### Table of density of states near the Fermi level and volume per atom for crystals of four elements

This table covers 14 crystals of four elements. Their density of states near the Fermi level and volume per atom were calculated with PBE using Quantum ESPRESSO. Whether each of these crystals can actually be made is not shown by such calculations. Some of them exist only on paper.

| crystal | structure | DOS within 0.2 eV of the Fermi level (states/eV per atom) | volume per atom (Å³) |
|---|---|---|---|
| SrCaRu2O6 | Fm-3m | 0.445 | 12.246 |
| Ti2V2Si3Ge | Pm | 0.719 | 14.423 |
| Cr6PdRuN2 | P4/mmm | 1.035 | 11.348 |
| Ti2Ta2NbC5 | R3m | 0.309 | 10.830 |
| TiNbPb2O6 | Pmm2 | 0.261 | 13.098 |
| Sr2TiNbO6 | P4/mmm | 0.204 | 12.849 |
| TaWSiN | Pmm2 | 0.380 | 13.378 |
| Ba3Hg3As2P | P-6 | 0.422 | 29.710 |
| Sr2Ag2PbAs | P-6m2 | 0.423 | 28.664 |
| Ti3Co3Si2Ge | P-62m | 0.773 | 13.253 |
| CoNiIr2Si4 | Pm | 0.303 | 13.390 |
| ZnGaHgAs2 | P2/m | 0.359 | 22.152 |
| BeGeAsP | R3m | 0.082 | 18.955 |
| ZnCoNiSn | P4mm | 0.537 | 13.876 |

Of the crystals listed, Cr6PdRuN2 has the highest density of states near the Fermi level, 1.035 states/eV per atom, and BeGeAsP the lowest, 0.082 states/eV per atom. The volume per atom gives little guide to the density of states near the Fermi level here.